## Data on crystals that contain sulfur: volume per atom, density and formation energy

Calculations with PBE+D3 in SIESTA provided the volume per atom, density and formation energy for the 11 crystals that contain sulfur in the following table. The mean atomic mass is not a result of the calculations but follows directly from the formula.

```
crystal      structure  volume per atom (Å³)  density (g/cm³)  formation energy (eV/atom)  mean atomic mass (u)
ZnS                R3m                 19.87              4.1                     -0.8847                    49
Zn2HgS3         P6_3mc                 21.11              5.6                     -0.7840                    71
Si2SnS5O            P1                 22.27              2.9                     -0.9432                    39
Zn3HgTeS3           Cm                 23.31              5.5                     -0.5528                    78
Ga2SeS           P-6m2                 23.94              4.3                     -0.6821                    63
Sn4Se3S5            Cm                 24.66              4.9                     -0.4700                    73
Cd2HgS3         P6_3mc                 24.91              5.8                     -0.7095                    87
InS                R3m                 27.08              4.5                     -0.6362                    73
Hg8Te2Se3S3       P3m1                 29.60              7.7                     -0.2600                   137
SbSI              Pnma                 30.51              5.1                     -0.5850                    94
Sb2SeSI2        Pmc2_1                 31.62              5.3                     -0.5552                   101
```

At 31.62 Å³, the volume per atom of Sb2SeSI2 is the largest in the table, while ZnS has the smallest, 19.87 Å³. Where the mean atomic mass is higher, the volume per atom is in most cases larger too. Compared with Sn4Se3S5, Zn3HgTeS3 has the higher mean atomic mass (78 u against 73 u), but its volume per atom, 23.31 Å³, is smaller than the 24.66 Å³ of Sn4Se3S5. Averaged over the 3 crystals that contain zinc, the volume per atom is 21.43 Å³, compared with 26.82 Å³ for the rest.